Band gaps for a set of crystals of three elements

This table collects calculated band gaps for 10 crystals of three elements. The calculations were carried out in VASP 6.6.1 with HSE03. All structures had first been relaxed with PBE+D3(BJ), and these relaxed structures were then used for the calculations. It should be said that the mean atomic mass is taken from the formula and is not an output of the calculations.

| crystal | structure | mean atomic mass (u) | band gap (eV) |
|---|---|---|---|
| SnPbI6 | R3 | 135.91 | 1.09 |
| NbBiI8 | C2/m | 131.71 | 0.49 |
| CaMg2I6 | C2/m | 94.45 | 4.25 |
| HgSnS3 | R-3 | 83.10 | 1.19 |
| Mo2Se3S | P3m1 | 76.81 | 1.00 |
| SnSeS | P2_1/m | 76.58 | 1.12 |
| Sn2SeS3 | Pmc2_1 | 68.76 | 1.25 |
| InSbS3 | C2/m | 66.55 | 0.00 |
| MgSn5O6 | Cm | 59.49 | 1.16 |
| GeSiC2 | P-6m2 | 31.18 | 0.65 |

No clear trend links the mean atomic mass to the band gap in this set of results.